Below are 14 crystals of space group P4/mmm with their mean nearest-neighbour distance and formation energy. All values come from PBEsol calculations run in VASP 6.6.1.

\begin{tabular}{lrr}
\hline
crystal & mean nearest-neighbour distance (Å) & formation energy (eV/atom) \\
\hline
Cu2AgPt & 2.5999 & -0.0592 \\
TaAlGe2O6 & 2.0114 & -2.0609 \\
Mg5CdO6 & 2.0865 & -2.4642 \\
CoNi2PtMo4 & 2.6075 & -0.0910 \\
LiCu4As2P & 2.3600 & 0.0009 \\
Cd7Ge & 3.0806 & 0.0642 \\
MgFeCo2 & 2.4494 & 0.0653 \\
SrAuO2 & 2.2487 & -1.5063 \\
NaCaO2 & 2.3582 & -1.8454 \\
NiIrSi4 & 2.3685 & -0.5337 \\
NaLaPb2O6 & 2.2746 & -1.6110 \\
Ba3Fe2TeO5 & 2.3129 & -1.9343 \\
ZnAlFe2Co4 & 2.4267 & -0.1636 \\
LuAlN2 & 2.2268 & -1.4054 \\
\hline
\end{tabular}

The mean nearest-neighbour distance and the formation energy tend to rise together: where the mean nearest-neighbour distance is larger, the formation energy is usually higher. Compare NaCaO2 and LuAlN2: the mean nearest-neighbour distance of NaCaO2 is larger (2.3582 Å against 2.2268 Å), while its formation energy of -1.8454 eV/atom is lower than the -1.4054 eV/atom of LuAlN2. Across the table the formation energy ranges from -2.4642 eV/atom for Mg5CdO6 to 0.0653 eV/atom for MgFeCo2.

Calculations of this kind do not show whether all of these crystals can be made. Some exist only on paper.